**Maximum gap near the Fermi level, maximum shift of a host atom and maximum atomic spin moment of titanium vacancies in crystals that contain oxygen**

Below are maximum gap near the Fermi level, maximum shift of a host atom and maximum atomic spin moment of 12 titanium vacancies in crystals that contain oxygen, calculated with PBEsol using the unnamed plane-wave code.

| crystal | crystal structure | defect | max. gap near the Fermi level (eV) | max. shift of a host atom (Å) | max. spin moment of an atom (μB) |
|---|---|---|---|---|---|
| Ti2MnCdO6 | Pc | Ti vacancy (site 2 of 2), cell of 39 atoms | 0.5 | 0.64 | 3.110 |
| Ti2CoNiO6 | R3 | Ti vacancy (site 2 of 2), cell of 39 atoms | 0.3 | 0.24 | 2.560 |
| TiNiO3 | R-3 | Ti vacancy, cell of 39 atoms | 0.3 | 0.25 | 1.471 |
| ZrHfTi2O8 | Cm | Ti vacancy (site 1 of 2), cell of 35 atoms | 2.0 | 0.49 | 0.864 |
| HfTiO4 | P2_1 | Ti vacancy, cell of 23 atoms | 2.5 | 0.35 | 0.861 |
| Y2Ti2O7 | Fd-3m | Ti vacancy, cell of 43 atoms | 2.3 | 0.34 | 0.749 |
| ZrTiO4 | P2/c | Ti vacancy, cell of 35 atoms | 2.3 | 0.63 | 0.678 |
| ZrTi3O8 | P2 | Ti vacancy (site 1 of 3), cell of 23 atoms | 2.0 | 0.71 | 0.636 |
| ZrHf2TiO8 | I-4 | Ti vacancy, cell of 47 atoms | 2.8 | 0.25 | 0.584 |
| BaSrTi2O6 | R3m | Ti vacancy (site 1 of 2), cell of 29 atoms | 1.2 | 0.36 | 0.554 |
| Ti3PbO8 | Cmmm | Ti vacancy (site 1 of 2), cell of 23 atoms | 1.2 | 0.38 | 0.520 |
| La2Ti2O7 | Fd-3m | Ti vacancy, cell of 43 atoms | 2.6 | 0.32 | 0.375 |

At the top of the range in maximum shift of a host atom stands the Ti vacancy in ZrTi3O8 with 0.71 Å. At the bottom stands the Ti vacancy in Ti2CoNiO6 with 0.24 Å. Maximum atomic spin moment does not follow maximum shift of a host atom in any clear way here. The maximum shift of a host atom barely separates the Ti vacancy in Ti2MnCdO6 (0.64 Å) from the Ti vacancy in ZrTiO4 (0.63 Å), whereas the maximum atomic spin moment does: 3.110 μB against 0.678 μB. Averaged over the 4 crystals that contain zirconium, the maximum shift of a host atom is 0.52 Å. The remaining crystals average 0.36 Å.